The table listed the density, band gap and mean nearest-neighbour distance of 11 crystals that contain scandium, calculated with PBEsol in VASP 6.6.1.

```
crystal             density (g/cm³)  band gap (eV)  mean nearest-neighbour distance (Å)
CsRbNaScF6 (F-43m)            4.050           7.05                                 2.26
ScMn3S4 (R-3m)                4.313           0.00                                 2.53
YSc2AlO6 (R3)                 4.390           4.39                                 2.00
YSc2Al2N5 (Immm)              4.611           0.44                                 2.13
ScGaN2 (Pmc2_1)               4.673           2.45                                 1.98
YSc2AlN4 (C2/m)               4.775           0.23                                 2.19
ScInGeSe4 (I-4m2)             5.530           0.00                                 2.70
BaScNbSnO6 (R3m)              5.933           2.11                                 2.11
LiScHf2O6 (Pmm2)              6.198           3.36                                 2.00
Sc2InNi2 (P4/mbm)             6.482           0.00                                 2.60
ScNi2Ge2 (I4/mmm)             6.968           0.00                                 2.44
```

Of the crystals listed, ScInGeSe4 had the largest mean nearest-neighbour distance, 2.70 Å, and ScGaN2 had the smallest mean nearest-neighbour distance, 1.98 Å. Crystals with a larger mean nearest-neighbour distance tended to have a smaller band gap. The tendency did not hold for CsRbNaScF6 and ScGaN2. With a larger mean nearest-neighbour distance (2.26 Å against 1.98 Å), CsRbNaScF6 nevertheless had the larger band gap of the two (7.05 eV against 2.45 eV).